The table lists minimum direct gap, volume per atom and formation energy for 7 crystals of three elements, calculated with r2SCAN+rVV10 in the unnamed code.

| crystal | structure | minimum direct gap (eV) | volume per atom (Å³) | formation energy (eV/atom) |
|---|---|---|---|---|
| MgCdTe2 | R3m | 1.85 | 33.98 | -0.768 |
| CuSbS2 | Pnma | 1.04 | 20.54 | -0.384 |
| In2CdF4 | I4/mmm | 2.85 | 18.27 | -1.992 |
| ZnCdO2 | P-4m2 | 0.32 | 13.71 | -1.396 |
| MgZnO2 | Pmc2_1 | 2.62 | 11.71 | -2.281 |
| ZrHfO4 | Pmmn | 4.77 | 11.09 | -3.805 |
| LiNbO3 | R-3 | 4.41 | 10.97 | -2.800 |

The largest volume per atom in the table belongs to MgCdTe2 (33.98 Å³), the smallest to LiNbO3 (10.97 Å³). As a rule, the formation energy is higher in crystals whose volume per atom is larger. Compare MgCdTe2 and CuSbS2: volume per atom is 33.98 Å³ and 20.54 Å³, formation energy is -0.768 eV/atom and -0.384 eV/atom. So MgCdTe2 has the larger volume per atom but the lower formation energy.